We calculated the minimum direct gap, ionisation energy and electron affinity of 9 films with (11-20) faces. The method was PBEsol+D3(BJ). The calculations ran in GPAW 26.7.0. These calculations start from structures relaxed with PBE.

```
crystal         crystal structure    film  minimum direct gap (eV)  ionisation energy (eV)  electron affinity (eV)
MgZnSeS(11-20)               P3m1   4.1 Å                    3.205                    6.40                   3.220
LiCuCl2(11-20)               P3m1   5.8 Å                    2.365                    4.73                   2.435
AlP(11-20)               wurtzite  15.5 Å                    1.813                    5.70                   3.888
GaAlN2(11-20)                P3m1   4.8 Å                    1.546                    5.52                   3.971
GaP(11-20)               wurtzite   5.8 Å                    1.460                    5.67                   4.535
GaInP2(11-20)                 R3m   8.1 Å                    1.459                    5.35                   4.007
Ca2NF(11-20)                 R-3m   7.1 Å                    0.997                    2.92                   1.956
In2AsP(11-20)                 R3m   8.6 Å                    0.962                    5.10                   4.136
Sb(11-20)                    R-3m   6.6 Å                    0.478                    4.62                   4.293
```

No crystal in the table has a minimum direct gap above that of MgZnSeS(11-20), which is 3.205 eV. No crystal has one below that of Sb(11-20), which is 0.478 eV. Crystals with a higher ionisation energy mostly have a larger minimum direct gap as well. The tendency does not hold for GaP(11-20) and LiCuCl2(11-20). The ionisation energy of GaP(11-20) is 5.67 eV, that of LiCuCl2(11-20) is 4.73 eV. The minimum direct gap of GaP(11-20) is 1.460 eV, that of LiCuCl2(11-20) is 2.365 eV, so it is smaller for GaP(11-20).